# Calculated distance to the site's neighbours and change in volume per atom of point defects in crystals that contain silicon

The table lists the distance to the site's neighbours and change in volume per atom of 6 point defects in crystals that contain silicon, calculated with MACE-MPA-0 in MACE.

```
crystal,crystal structure,defect,mean distance to neighbours (Å),change in volume (%)
AlCo2Si2,P-3m1,"Pt-doped, cell of 30 atoms",2.5819,2.15
NiSi,Pnma,6.25% Ge,2.4767,0.86
SrAuSi3,I4mm,"Cd-doped, +0.75% biaxial strain in the (001) plane, cell of 45 atoms",2.6533,0.59
SiGe,zinc blende,"V-doped, cell of 54 atoms",2.4493,0.38
Hf3Si3N8,R-3m,"O-doped, cell of 28 atoms",2.0979,0.21
TiSi2O6,C222,"Ga-doped, cell of 36 atoms",1.8205,-0.45
```

At 2.15 %, the change in volume per atom of Pt-doped AlCo2Si2 is the largest in the table. The smallest is that of Ga-doped TiSi2O6, at -0.45 %. Where the change in volume per atom is larger, the distance to the site's neighbours is mostly larger too. Pt-doped AlCo2Si2 departs from this pattern relative to Cd-doped SrAuSi3. Its change in volume per atom is larger, 2.15 % against 0.59 %, while its distance to the site's neighbours is smaller, 2.5819 Å against 2.6533 Å.